# Density and mean nearest-neighbour distance of crystals of space group I-4m2

We calculated density and mean nearest-neighbour distance for 19 crystals of space group I-4m2 with GFN1-xTB, using tblite 0.8.0. The table gives the results. The mean atomic mass is not a calculated result but follows from the formula.

| crystal | density (g/cm³) | mean atomic mass (u) | mean nearest-neighbour distance (Å) |
|---|---|---|---|
| Al2GaP3 | 2.756 | 36 | 2.41 |
| Al5In2P7 | 3.018 | 42 | 2.43 |
| Si4Sn | 3.240 | 46 | 2.45 |
| Al3As2P | 3.366 | 44 | 2.40 |
| Al3Ga2In2P7 | 3.461 | 48 | 2.42 |
| Al5SbAs2P2 | 3.523 | 47 | 2.40 |
| Al5As4P | 3.581 | 47 | 2.40 |
| NbSi4C5 | 3.728 | 27 | 1.94 |
| Al3Ga2As4P | 4.082 | 55 | 2.42 |
| Ga3AsP2 | 4.171 | 58 | 2.45 |
| Si6PbC7 | 4.552 | 33 | 1.96 |
| Ga3As2P | 4.598 | 65 | 2.47 |
| In5SbP4 | 4.871 | 82 | 2.61 |
| Ga7SbAs6 | 5.071 | 76 | 2.51 |
| Si4Ge2PbC3 | 5.108 | 50 | 2.10 |
| Ga4InAs5 | 5.263 | 77 | 2.49 |
| In3As2P | 5.281 | 88 | 2.61 |
| In5As4P | 5.406 | 90 | 2.62 |
| Ga2In3As5 | 5.548 | 86 | 2.54 |

Crystals with a higher mean atomic mass mostly have a higher density. The trend does not hold for Al3Ga2In2P7 and Si6PbC7. With 48 u against 33 u, the mean atomic mass of Al3Ga2In2P7 is higher, while its density, 3.461 g/cm³ against 4.552 g/cm³, is lower. Al3Ga2In2P7 is less dense than Si6PbC7 because its volume per atom, 22.9 Å³, exceeds that of Si6PbC7, 12.0 Å³, by enough to offset its heavier atoms.